This table covers 10 germanium vacancies and gives maximum shift of a host atom and outward shift of the neighbours for each. The values come from MACE-MPA-0 calculations run in MACE.

| crystal | crystal structure | defect | max. shift of a host atom (Å) | mean outward shift of neighbours (Å) |
|---|---|---|---|---|
| ZrHfGe2O8 | I-4 | Ge vacancy (site 1 of 2), cell of 23 atoms | 0.17 | 0.158 |
| MoGe2 | Pnma | Ge vacancy (8-fold site), cell of 23 atoms | 0.24 | −0.063 |
| Ag2GeO3 | Pmmn | Ge vacancy, cell of 23 atoms | 0.39 | 0.330 |
| CaBe2Ge2 | P4/nmm | Ge vacancy (4-fold site), cell of 29 atoms | 0.12 | 0.045 |
| GeO2 | P4_2/mnm | Ge vacancy, cell of 23 atoms | 0.10 | 0.069 |
| GeSnO4 | P2_1/c | Ge vacancy, cell of 35 atoms | 0.17 | 0.100 |
| Cs2TiGe3O9 | P6_3/m | Ge vacancy, cell of 29 atoms | 0.53 | 0.091 |
| WSiGe | I4mm | Ge vacancy, cell of 26 atoms | 0.11 | −0.011 |
| Ge3N4 | Fd-3m | Ge vacancy (6-fold site), cell of 27 atoms | 0.19 | 0.161 |
| SiGe15 | P3m1 | Ge vacancy (site 10 of 15), cell of 47 atoms | 0.43 | −0.349 |

Across these rows, outward shift of the neighbours and maximum shift of a host atom vary without a clear pattern. No crystal in the table exceeds the Ge vacancy in Cs2TiGe3O9 in maximum shift of a host atom, at 0.53 Å. None falls below the Ge vacancy in GeO2, at 0.10 Å.